## Overview of gap between filled and empty levels and outward shift of the neighbours in point defects in crystals that contain sulfur

All 12 point defects in crystals that contain sulfur in the table were calculated in CP2K 2026.2 with rev-vdW-DF2, and the gap between filled and empty levels and outward shift of the neighbours given are the resulting values.

```
crystal	crystal structure	defect	gap between filled and empty levels (eV)	mean outward shift of neighbours (Å)
In2SeS	R3m	S-on-Se antisite, cell of 28 atoms	0.4	-0.03
K2Sb4S7	C2/c	Sb-on-K antisite, cell of 26 atoms	0.0	-0.10
W3MoS8	Pmm2	S vacancy (site 1 of 4), cell of 23 atoms	0.5	-0.04
Ge2TeS	R3m	Ge-on-Te antisite, cell of 28 atoms	0.0	-0.22
HfSnS4	P3m1	S vacancy (site 1 of 4), cell of 23 atoms	0.7	-0.01
PtSnS4	P2/m	S-on-Pt antisite, −2.25% biaxial strain in the (001) plane, cell of 24 atoms	0.7	0.19
W2Mo2SeS7	Pm	W-on-Mo antisite (next to 5 S and 1 Se), cell of 24 atoms	0.9	-0.01
Mo4Te6SeS	Pm	Te vacancy (site 4 of 6), cell of 23 atoms	0.2	-0.10
WMo3Se5S3	P3m1	S vacancy (site 3 of 3), cell of 35 atoms	0.1	0.02
WMoSe3S	P3m1	Se vacancy (site 3 of 3), cell of 23 atoms	0.3	-0.07
PtSn2Se5S	P3m1	S-on-Sn antisite (site 2 of 2), cell of 36 atoms	0.0	-0.09
WS2	P6_3/mmc	S vacancy, cell of 23 atoms	0.4	-0.04
```

The outward shift of the neighbours and the gap between filled and empty levels go roughly together in this table, in that a larger outward shift of the neighbours usually comes with a larger gap between filled and empty levels. This does not hold for the S vacancy in WMo3Se5S3 and the S vacancy in W3MoS8. The outward shift of the neighbours of the S vacancy in WMo3Se5S3 is larger (0.02 Å against -0.04 Å), but its gap between filled and empty levels of 0.1 eV is smaller than the 0.5 eV of the S vacancy in W3MoS8. Of the crystals in the table, 3 contain tin. Their mean outward shift of the neighbours is 0.03 Å, while that of the others is -0.07 Å.